Computed maximum atomic spin moments for crystals of two elements

The following table gives maximum atomic spin moments for 8 crystals of two elements. The values were obtained with HSE03, as implemented in the unnamed plane-wave code. The structures used here had been relaxed with PBEsol in a previous step. The mean atomic mass is not a calculated result but follows directly from the formula.

```
crystal          mean atomic mass (u)  max. spin moment of an atom (μB)
Cr2O3 (R-3c)                       30                             2.468
Fe2O3 (R-3c)                       32                             0.892
Fe3O4 (Fd-3m)                      33                             3.807
NiO (R-3m)                         37                             1.662
MnS (rock salt)                    43                             4.359
VSe (NiAs type)                    65                             2.459
Co3Se4 (C2/m)                      70                             1.146
MnSe2 (Pa-3)                       71                             1.151
```

The maximum atomic spin moment ranges from 0.892 μB for Fe2O3 to 4.359 μB for MnS. The maximum atomic spin moment does not follow the mean atomic mass in any clear way here.